The following table holds calculated values of the density of states near the Fermi level and Fermi velocity for 8 crystals with the Heusler structure. The calculations were done with MS2 in GPAW. The calculations were done on structures that had previously been relaxed with r2SCAN. The mean atomic mass is listed for reference. It follows from the formula and is not a result of the calculations.

| crystal | DOS within 0.2 eV of the Fermi level (states/eV per atom) | mean atomic mass (u) | mean Fermi velocity (×10⁵ m/s) |
|---|---|---|---|
| YCdAu2 | 0.51 | 148.8 | 7.61 |
| MnAu2Sn | 0.26 | 141.9 | 9.38 |
| MnPt2Sn | 0.43 | 141.0 | 7.74 |
| MgIr2Ge | 0.31 | 120.3 | 3.20 |
| MgAlIr2 | 0.29 | 108.9 | 9.16 |
| MnPd2Sn | 0.40 | 96.6 | 7.85 |
| LiZn2Rh | 0.31 | 60.2 | 8.67 |
| LiSc2Rh | 0.61 | 49.9 | 4.03 |

The density of states near the Fermi level and the Fermi velocity broadly run in opposite directions: the crystals with a higher density of states near the Fermi level mostly have a lower Fermi velocity. Against this tendency, MnPt2Sn has a higher density of states near the Fermi level than MgIr2Ge (0.43 states/eV per atom against 0.31 states/eV per atom) and still a higher Fermi velocity (7.74 ×10⁵ m/s against 3.20 ×10⁵ m/s). The Fermi velocity is highest for MnAu2Sn (9.38 ×10⁵ m/s) and lowest for MgIr2Ge (3.20 ×10⁵ m/s).